Below are outward shift of the neighbours and density of states near the Fermi level of 13 aluminium vacancies. The values come from PBE calculations run in VASP 6.6.1.

```
crystal,crystal structure,defect,mean outward shift of neighbours (Å),DOS within 0.4 eV of the Fermi level (states/eV per atom)
Hf2Al3Cu,R-3m,"Al vacancy, cell of 23 atoms",-0.07,0.801
Al5Ni,Cmmm,"Al vacancy (site 1 of 3), cell of 35 atoms",-0.06,0.430
Al,hcp,"Al vacancy, −2.4% biaxial strain in the (0001) plane, cell of 35 atoms",-0.04,0.382
AlCu3,P4/mmm,"Al vacancy, cell of 31 atoms",-0.03,0.321
LuAl8Cu4,I4/mmm,"Al vacancy (14-fold site), cell of 25 atoms",-0.03,0.272
TiTaNbAl9,Fmm2,"Al vacancy (next to 8 Al, 1 Nb, 2 Ta and 1 Ti), cell of 35 atoms",-0.03,0.382
AlCu,R-3m,"Al vacancy, cell of 31 atoms",-0.02,0.351
Al2Cu,I4/mcm,"Al vacancy, cell of 23 atoms",-0.02,0.385
Al2PtIr,P4/mmm,"Al vacancy, cell of 31 atoms",-0.02,0.231
ZrTaAlC,P-3m1,"Al vacancy, cell of 31 atoms",-0.01,0.446
Hf4Al2CN,P-3m1,"Al vacancy, cell of 31 atoms",-0.01,0.429
AlCo,CsCl type,"Al vacancy, cell of 31 atoms",-0.01,0.435
AlGaAsN,R3m,"Al vacancy, cell of 27 atoms",0.56,0.148
```

Density of states near the Fermi level is highest for the Al vacancy in Hf2Al3Cu, at 0.801 states/eV per atom, and lowest for the Al vacancy in AlGaAsN, at 0.148 states/eV per atom. Within these crystals, density of states near the Fermi level says little about outward shift of the neighbours.